Distance to the site's neighbours and change in volume per atom for antimony-doped crystals

The table lists 10 antimony-doped crystals with their distance to the site's neighbours and change in volume per atom, calculated with PBE in the unnamed plane-wave code.

```
crystal       crystal structure                      defect  mean distance to neighbours (Å)  change in volume (%)
Cd5Hg2Te6Se                Imm2  Sb-doped, cell of 28 atoms                            2.789                -0.231
SiGe4Sn                    P3m1  Sb-doped, cell of 24 atoms                            2.725                 3.432
SiGe3                       R3m  Sb-doped, cell of 64 atoms                            2.659                 1.373
PdSi                       Pnma  Sb-doped, cell of 32 atoms                            2.743                 2.487
Cd2Hg3Te3Se2                 Cm  Sb-doped, cell of 30 atoms                            2.779                 0.991
MgZnSn4O10                 Amm2  Sb-doped, cell of 48 atoms                            2.059                 0.845
SnPb3TeSe3                   Cm  Sb-doped, cell of 32 atoms                            3.131                -0.028
NiSi2                  fluorite  Sb-doped, cell of 24 atoms                            2.488                 4.417
HfTiPb2O6                  I4mm  Sb-doped, cell of 40 atoms                            2.625                 0.039
Si4SnC5                    P3m1  Sb-doped, cell of 70 atoms                            2.077                -0.163
```

Of all entries, the change in volume per atom is largest for Sb-doped NiSi2, at 4.417 %, and smallest for Sb-doped Cd5Hg2Te6Se, at -0.231 %. In this set, the change in volume per atom and the distance to the site's neighbours appear unrelated. A mean change in volume per atom of 2.309 % is found for the 5 crystals that contain silicon, against 0.323 % for the rest.